Surface energy and mean nearest-neighbour distance of films that contain lanthanum: calculated values

This table gathers surface energy and mean nearest-neighbour distance for 10 films that contain lanthanum. All of them came from SevenNet-0 calculations run in SevenNet 0.13.0.

```
crystal         crystal structure    film  surface energy (J/m²)  mean nearest-neighbour distance (Å)
LaBi(001)               rock salt  13.3 Å                  0.410                                 3.28
LaMnAs(100)                P4/nmm   6.0 Å                  0.856                                 2.67
La2SO2(11-20)               P-3m1   6.1 Å                  0.840                                 2.43
LaYO3(11-20)                 P3m1   7.6 Å                  0.941                                 2.23
LaSO(110)                    Cmce   8.0 Å                  0.729                                 2.21
LaY3O6(11-20)                P3m1   3.7 Å                  0.995                                 2.16
LaInO3(001)                  Pnma   5.8 Å                  0.832                                 2.14
LaCuO2(11-20)                R-3m   7.6 Å                  0.637                                 1.92
La2YCu3O6(110)               C2/m   3.6 Å                  0.633                                 1.90
LaC2(001)                  I4/mmm  13.1 Å                  0.694                                 1.71
```

Among these crystals, LaBi(001) had the largest mean nearest-neighbour distance, at 3.28 Å, and LaC2(001) the smallest, at 1.71 Å. Across these crystals, the surface energy and the mean nearest-neighbour distance appeared to vary independently.